Crystals of space group P6_3/mmc compared by Poisson's ratio and Young's modulus

For 9 crystals of space group P6_3/mmc, the Poisson's ratio and Young's modulus were calculated in UPET at the PET-OMat-S+D3(BJ) level and are listed below.

| crystal | Poisson's ratio | Young's modulus (GPa) |
|---|---|---|
| NaBeBi | 0.18 | 68.1 |
| WSe2 | 0.23 | 90.8 |
| WS2 | 0.23 | 97.2 |
| CsHgSb | 0.25 | 31.9 |
| WMo3S8 | 0.25 | 91.7 |
| InS | 0.26 | 44.8 |
| InTe | 0.28 | 32.6 |
| InSe | 0.28 | 36.5 |
| ScN | 0.30 | 194.9 |

Young's modulus and Poisson's ratio do not appear to be related in any clear way here. At the top of the Young's modulus range sits ScN with 194.9 GPa. At the bottom is CsHgSb with 31.9 GPa. Splitting the table, the 3 crystals that contain indium average 38.0 GPa in Young's modulus, while the remaining ones average 95.8 GPa.